We used GPAW 26.7.0 with PBEsol to calculate the net spin moment per atom, degree of spin polarisation near the Fermi level and formation energy of 7 crystals of four elements, and the table summarizes what came out.

| crystal | structure | net moment per atom (μB) | degree of spin polarisation (%) | formation energy (eV/atom) |
|---|---|---|---|---|
| Co6GeSnC2 | P4/mmm | 0.2 | 2.4 | -0.0403 |
| V2SnPbH2 | Pmm2 | 0.3 | 31.6 | 0.0528 |
| CoAgPtRu | Pmmm | 0.9 | 27.5 | 0.4084 |
| YTiAl2O6 | P4/mmm | 0.1 | 99.8 | -2.7715 |
| MnGaNiPt | F-43m | 1.0 | 28.7 | -0.3483 |
| LaFe2SbO6 | R32 | 0.6 | 63.8 | -1.7643 |
| Ca2HfMnBi4 | P-4m2 | 0.4 | 57.0 | -0.3527 |

The formation energy and the degree of spin polarisation near the Fermi level broadly move in opposite directions: a higher formation energy usually comes with a lower degree of spin polarisation near the Fermi level. V2SnPbH2 and Co6GeSnC2 go against this tendency: with a formation energy of 0.0528 eV/atom, V2SnPbH2 exceeds Co6GeSnC2 (-0.0403 eV/atom) in this respect, yet its degree of spin polarisation near the Fermi level, 31.6 %, is higher than that of Co6GeSnC2, 2.4 %. CoAgPtRu stands out with the highest formation energy, 0.4084 eV/atom, whereas the lowest value, -2.7715 eV/atom, is found for YTiAl2O6.